**Crystals that contain gallium: calculated band gaps**

For this part of the work we calculated the band gaps of 8 crystals that contain gallium, using HSE06 as implemented in the unnamed plane-wave code, and the results are collected in the table below. The structures used here were relaxed beforehand with PBEsol. We list the mean atomic mass only for reference, since it follows from the chemical formula and not from the calculations.

```
crystal             band gap (eV)  mean atomic mass (u)
Sc3GaN4 (Pmmm)               1.56                    33
GaNi (CsCl type)             0.00                    64
ScGaN2 (R-3m)                2.68                    36
GaAs (wurtzite)              1.27                    72
MnGaNi (P6_3/mmc)            0.00                    61
GaCo (CsCl type)             0.00                    64
GaSe (I4/mmm)                0.00                    74
Sc2GaInN4 (P2_1/m)           2.60                    41
```

The 3 crystals that contain scandium have a mean band gap of 2.28 eV, against 0.25 eV for the remaining ones. Looking across the table, the band gap and the mean atomic mass mostly move in opposite directions, so that a larger band gap usually comes with a lower mean atomic mass. The comparison between GaAs and MnGaNi runs the other way. Although the band gap of GaAs is larger, at 1.27 eV against 0.00 eV, its mean atomic mass is higher, at 72 u against 61 u.